Table of gap between filled and empty levels and distance to the site's neighbours for point defects in crystals that contain niobium

The table below lists the gap between filled and empty levels and distance to the site's neighbours of 10 point defects in crystals that contain niobium, all calculated with PBEsol in the unnamed code.

```
crystal     crystal structure                      defect  gap between filled and empty levels (eV)  mean distance to neighbours (Å)
NbGaO4                   P2/c  Mo-doped, cell of 48 atoms                                       0.1                            1.970
LiNbO3                    R3c  Re-doped, cell of 70 atoms                                       1.2                            2.075
Mg3Nb6O11               P-3m1  Ta-doped, cell of 40 atoms                                       0.1                            2.106
NbInO4                   P2/c  Cd-doped, cell of 24 atoms                                       0.0                            2.243
NbCu3S4                 P-43m  Ti-doped, cell of 32 atoms                                       0.0                            2.265
NbAlO4                   Pbcn  Cl-doped, cell of 48 atoms                                       0.0                            2.357
LiNbO2               P6_3/mmc                      25% Se                                       1.0                            2.603
Nb2FePtSn2              I-42d   P-doped, cell of 24 atoms                                       0.0                            2.763
KNbO3                    P4mm  Sr-doped, cell of 40 atoms                                       0.0                            2.769
K2NbSbO6                 Pmm2  Na-doped, cell of 40 atoms                                       0.8                            2.788
```

Knowing the distance to the site's neighbours of a crystal here tells you little about its gap between filled and empty levels. No crystal in the table exceeds the distance to the site's neighbours of Na-doped K2NbSbO6, at 2.788 Å, and none falls below that of Mo-doped NbGaO4, at 1.970 Å. The distance to the site's neighbours barely differs between P-doped Nb2FePtSn2 (2.763 Å) and Na-doped K2NbSbO6 (2.788 Å), but the gap between filled and empty levels clearly does, at 0.0 eV and 0.8 eV.